# Point defects in crystals that contain arsenic: maximum shift of a host atom, outward shift of the neighbours and defect formation energy

The table below lists the maximum shift of a host atom, outward shift of the neighbours and defect formation energy of 11 point defects in crystals that contain arsenic, calculated with MACE-MPA-0 in MACE.

```
crystal,crystal structure,defect,max. shift of a host atom (Å),mean outward shift of neighbours (Å),defect formation energy (eV)
Al4As3P,Cm,"As vacancy (site 4 of 4), cell of 31 atoms",0.418,-0.34,3.4
Al3GaAs3P,R3m,"As vacancy (site 2 of 3), cell of 31 atoms",0.438,-0.31,3.4
AlGa2As3,P3m1,"Ga vacancy (site 1 of 2), cell of 23 atoms",0.275,-0.27,2.6
In3As2P,Imm2,"In vacancy (next to 3 As and 1 P), cell of 29 atoms",0.313,-0.26,2.3
AlGaAsN,R3m,"N vacancy, cell of 27 atoms",1.156,-0.10,2.9
GaBSbAs,R3m,"As-on-Sb antisite, cell of 28 atoms",0.126,-0.09,0.0
BaFe2As2,I4/mmm,"Fe-on-As antisite, cell of 25 atoms",0.094,-0.08,2.8
Ga2AsP,R3m,"P-on-As antisite, cell of 28 atoms",0.075,-0.07,-0.2
In3AsPN,P3m1,"N vacancy, cell of 23 atoms",0.625,-0.02,-0.1
Tl2SnAs2S6,P-3,"S-on-Tl antisite, cell of 33 atoms",0.429,-0.01,1.7
Ga4InAs5,R3m,"In-on-Ga antisite (site 2 of 4), cell of 30 atoms",0.141,0.13,0.3
```

- The In-on-Ga antisite in Ga4InAs5 has the largest outward shift of the neighbours, 0.13 Å, and the As vacancy in Al4As3P the smallest, -0.34 Å.
- Crystals with a higher defect formation energy mostly have a smaller outward shift of the neighbours.
- One pair that goes against it is the In-on-Ga antisite in Ga4InAs5 (defect formation energy 0.3 eV, outward shift of the neighbours 0.13 Å) and the P-on-As antisite in Ga2AsP (defect formation energy -0.2 eV, outward shift of the neighbours -0.07 Å). The In-on-Ga antisite in Ga4InAs5 has the higher defect formation energy, yet its outward shift of the neighbours is larger.
- Take one more pair, the N vacancy in AlGaAsN and the Ga vacancy in AlGa2As3. The defect formation energy is 2.9 eV for the N vacancy in AlGaAsN and 2.6 eV for the Ga vacancy in AlGa2As3, so the N vacancy in AlGaAsN has the higher defect formation energy. Still, the outward shift of the neighbours of the N vacancy in AlGaAsN (-0.10 Å) is larger than that of the Ga vacancy in AlGa2As3 (-0.27 Å).
- Averaged over the 4 crystals that contain aluminium, the outward shift of the neighbours is -0.26 Å. The remaining crystals average -0.06 Å.